### Crystals that contain titanium: density of states near the Fermi level, mean nearest-neighbour distance and density

For 12 crystals that contain titanium, the table gives the density of states near the Fermi level, mean nearest-neighbour distance and density as calculated with PBEsol in Quantum ESPRESSO 7.5. Whether each of these crystals can actually be made lies outside what these calculations show, and some exist only on paper.

| crystal | DOS within 0.2 eV of the Fermi level (states/eV per atom) | mean nearest-neighbour distance (Å) | density (g/cm³) |
|---|---|---|---|
| TiTaIr4 (F-43m) | 1.29 | 2.69 | 17.7 |
| TiAl2RuW (I4mm) | 0.73 | 2.62 | 8.8 |
| TiTaN2O (Fmmm) | 0.48 | 2.01 | 8.0 |
| TiMoN (I-4m2) | 0.55 | 2.06 | 7.5 |
| HfTi4N5 (Immm) | 0.39 | 2.11 | 7.5 |
| Ti3SbO2 (P-3m1) | 0.83 | 2.25 | 6.5 |
| Zr2Ti3N5 (C2/m) | 0.40 | 2.12 | 6.3 |
| Ti3TaSi4 (Pmmm) | 0.57 | 2.59 | 6.3 |
| ZrTi2MoSi4 (Pmm2) | 0.65 | 2.57 | 5.4 |
| NaLaTi2Se6 (P4/mmm) | 0.35 | 2.65 | 5.1 |
| ZrTiSi4 (Amm2) | 0.23 | 2.53 | 4.6 |
| TiC (P6_3/mmc) | 0.13 | 2.07 | 4.2 |

The density of states near the Fermi level ranges from 0.13 states/eV per atom for TiC to 1.29 states/eV per atom for TiTaIr4. Crystals with a higher density tend to have a higher density of states near the Fermi level as well, although the trend is not strict. HfTi4N5 departs from this trend: its density is higher than that of ZrTi2MoSi4 (7.5 g/cm³ against 5.4 g/cm³), yet its density of states near the Fermi level is lower (0.39 states/eV per atom against 0.65 states/eV per atom). The mean density of states near the Fermi level is 0.78 states/eV per atom among the 3 crystals that contain tantalum and 0.47 states/eV per atom among the others.